# Computed volume per atom, formation energy and minimum optical phonon frequency for crystals of space group P4/mmm that contain chlorine

Below are 14 crystals of space group P4/mmm that contain chlorine, each with its volume per atom, formation energy and minimum optical phonon frequency as calculated with PET-OMat-S in UPET 0.3.1.

| crystal | volume per atom (Å³) | formation energy (eV/atom) | min. optical phonon at Γ (cm⁻¹) |
|---|---|---|---|
| CsLiPb2Cl6 | 36.83 | −1.4695 | −179.46 |
| Rb2LuTlCl6 | 36.72 | −1.9464 | −86.56 |
| CsRbSn2Cl6 | 35.51 | −1.5950 | −34.83 |
| Rb2AlTlCl6 | 32.75 | −1.5764 | −283.54 |
| CsRbCa2Cl6 | 32.32 | −2.4358 | 13.95 |
| BaSrPCl | 32.19 | −1.6531 | 45.25 |
| Ca2SnPCl3 | 27.34 | −1.6442 | −37.33 |
| Na4BN2Cl | 26.18 | −0.7283 | 82.76 |
| MnCrTl2Cl6 | 25.39 | −1.1918 | 20.42 |
| BaNa2NCl | 24.94 | −0.7809 | −28.05 |
| NaAuCl2 | 22.33 | −0.9596 | 35.02 |
| NaCuCl2 | 19.33 | −1.1091 | −95.88 |
| MgCuPCl | 17.65 | −0.4333 | 64.13 |
| Li4BN2Cl | 17.10 | −0.9277 | 158.49 |

- Of all entries, CsLiPb2Cl6 reaches the largest volume per atom (36.83 Å³), while Li4BN2Cl shows the smallest (17.10 Å³).
- A higher formation energy tends to go with a smaller volume per atom in this table.
- CsLiPb2Cl6 departs from this tendency: its formation energy is higher than that of CsRbCa2Cl6 (−1.4695 eV/atom against −2.4358 eV/atom), yet its volume per atom is larger (36.83 Å³ against 32.32 Å³).

Negative entries in the phonon table represent imaginary frequencies. Any such mode indicates that the structure, as given, is not stable. These results do not establish that every crystal listed can be synthesised. Some are known only as calculated structures.